For 18 point defects in crystals that contain oxygen, the table lists maximum gap near the Fermi level and maximum atomic spin moment as calculated at the r2SCAN level in VASP 6.6.1.

| crystal | crystal structure | defect | max. gap near the Fermi level (eV) | max. spin moment of an atom (μB) |
|---|---|---|---|---|
| Mn3O4 | I4_1/amd | 16.7% Zn | 0.59 | 4.416 |
| NiCO3 | R-3c | Zn-doped, cell of 40 atoms | 2.88 | 1.687 |
| ScHfTaO6 | P4_2nm | Hf vacancy, cell of 35 atoms | 2.89 | 0.946 |
| Sr2GaSbO6 | I4/m | Sb vacancy, cell of 39 atoms | 2.39 | 0.620 |
| MgMoO4 | P2/c | In-doped, cell of 24 atoms | 2.46 | 0.545 |
| Ba2HfTiO6 | P4mm | H interstitial, cell of 31 atoms | 2.60 | 0.543 |
| ZnSiO3 | Imm2 | 5.56% N | 1.65 | 0.538 |
| ScGa2InO6 | R3 | Ga vacancy (site 1 of 2), cell of 39 atoms | 2.78 | 0.519 |
| Ti2SnPbO6 | P4mm | 8.33% F | 1.17 | 0.489 |
| LaY3O6 | P3m1 | Y vacancy (site 2 of 3), cell of 29 atoms | 4.24 | 0.441 |
| SiGeSn2O8 | Immm | P-doped, cell of 24 atoms | 0.77 | 0.427 |
| YNbO4 | P2_1 | Li interstitial, cell of 25 atoms | 2.71 | 0.422 |
| KBe2BO3F2 | R32 | Be vacancy, cell of 35 atoms | 6.07 | 0.378 |
| Ag3SeNO3 | R3c | P-doped, cell of 32 atoms | 0.86 | 0.222 |
| MgO2 | Pa-3 | Te-doped, cell of 48 atoms | 0.69 | 0.180 |
| Ba2MgB2O6 | R-3m | 25% Si | 1.63 | 0.179 |
| AlGa2InO6 | R3 | Hg-doped, cell of 40 atoms | 2.12 | 0.173 |
| Hf3TiO8 | P-43m | Y-doped, cell of 48 atoms | 3.90 | 0.043 |

For these crystals, maximum atomic spin moment and maximum gap near the Fermi level appear unrelated. Mn3O4 with 16.7% Zn has the largest maximum atomic spin moment in the table, at 4.416 μB, and Y-doped Hf3TiO8 the smallest, at 0.043 μB.